# Table of distance to the site's neighbours and change in volume per atom for scandium-doped crystals

Each row gives one of 13 scandium-doped crystals. The columns hold the distance to the site's neighbours and change in volume per atom, as calculated with CHGNet 0.3.0 in the chgnet package.

```
crystal      crystal structure                      defect  mean distance to neighbours (Å)  change in volume (%)
CaPdF6                     R-3  Sc-doped, cell of 32 atoms                           2.0670                 -0.69
TaNb3Al4O16               Immm  Sc-doped, cell of 24 atoms                           2.1020                  3.83
TiZnO3                     R-3  Sc-doped, cell of 40 atoms                           2.1101                  1.02
Li2HfWO6                    R3  Sc-doped, cell of 40 atoms                           2.1162                  0.29
SrHf2PbO6                I-42m  Sc-doped, cell of 40 atoms                           2.1184                 -0.05
HfWO4                     Cmmm  Sc-doped, cell of 24 atoms                           2.1247                 -0.98
Li5TiAs2N               P4/mmm  Sc-doped, cell of 36 atoms                           2.1486                  2.44
SrH2                  fluorite  Sc-doped, cell of 48 atoms                           2.1506                 -2.89
LaYO3                    P-3m1  Sc-doped, cell of 30 atoms                           2.5367                 -1.14
TiPtSn            half-Heusler  Sc-doped, cell of 24 atoms                           2.7580                  1.32
ZrTiSi4                 P2_1/m  Sc-doped, cell of 24 atoms                           2.8343                 -0.12
TaAl3                   I4/mmm  Sc-doped, cell of 36 atoms                           2.9187                  0.89
HfV2               cubic Laves  Sc-doped, cell of 24 atoms                           3.0740                  0.04
```

Sc-doped TaNb3Al4O16 has the largest change in volume per atom in the table, at 3.83 %. Sc-doped SrH2 has the smallest, at -2.89 %. Knowing the change in volume per atom of a crystal in this table says little about its distance to the site's neighbours.